For this table we took 8 crystals of space group Pm that contain selenium and ran PBE calculations in GPAW 26.7.0 to get their band gaps. Before any of this, the crystal structures had been relaxed with LDA. We did not compute the mean atomic mass. We just read it off the chemical formula.

| crystal | mean atomic mass (u) | band gap (eV) |
|---|---|---|
| MgZnCd4Se3S3 | 72.7 | 1.20 |
| Zn8Cd2TeSe4S5 | 67.6 | 1.07 |
| MgZnCd4Se6 | 84.4 | 1.00 |
| Zn8Cd2Te3Se4S3 | 77.1 | 0.75 |
| Zn2InAgSe4 | 83.7 | 0.00 |
| Zn3BeCd4Se8 | 80.4 | 1.06 |
| Ta3VSe10 | 98.8 | 0.00 |
| Zn8Cd2Te5Se4S | 86.7 | 0.60 |

We saw band gap run against mean atomic mass in the main, so that a higher mean atomic mass usually went with a smaller band gap. One exception was Zn8Cd2Te5Se4S against Zn2InAgSe4. Zn8Cd2Te5Se4S had the higher mean atomic mass (86.7 u against 83.7 u), yet its band gap was larger, 0.60 eV against 0.00 eV. With almost equal mean atomic masses (84.4 u for MgZnCd4Se6, 83.7 u for Zn2InAgSe4), the two still differed clearly in band gap, 1.00 eV against 0.00 eV. Band gaps from PBE tend to be smaller than the measured ones. Whether each of these crystals can be made was not something these calculations could answer, and some of them exist only on paper.